Results for crystals that contain oxygen, band gap, formation energy and static permittivity

Below are 13 crystals that contain oxygen with their band gap, formation energy and static permittivity. The values were calculated with r2SCAN, using the unnamed code.

```
crystal     structure  band gap (eV)  formation energy (eV/atom)  static relative permittivity
CaZnSi2O6        C2/c           4.98                      −2.874                           9.2
SrO          P6_3/mmc           3.03                      −2.894                           9.3
MgV2O6           C2/m           2.95                      −2.658                          11.2
HfSiO4       I4_1/amd           6.00                      −3.457                          11.6
Zr3HfO8          C222           4.58                      −3.723                          14.5
MgHfIn2O6       P-3m1           1.94                      −2.432                          18.9
Nb2O5            Pbam           3.04                      −2.797                          19.5
NbInO4           P2/c           3.77                      −2.511                          19.7
ThZr2O6         P-31m           4.68                      −3.770                          25.2
LuTaO4         Cmc2_1           4.04                      −3.421                          25.7
Hf3SiO8          Immm           3.33                      −3.424                          33.8
Ba3MgNb2O9      P-3m1           3.30                      −3.216                          39.0
NbBiO4            P-1           3.05                      −2.296                          45.7
```

The static permittivity is highest for NbBiO4 (45.7) and lowest for CaZnSi2O6 (9.2). Sorting by band gap does not sort the static permittivity in any recognizable way. With band gaps of 3.03 eV and 3.05 eV, SrO and NbBiO4 are close in band gap, yet their static permittivities of 9.3 and 45.7 are not. The mean static permittivity is 31.0 for the 4 crystals that contain niobium and 17.7 for the remainder.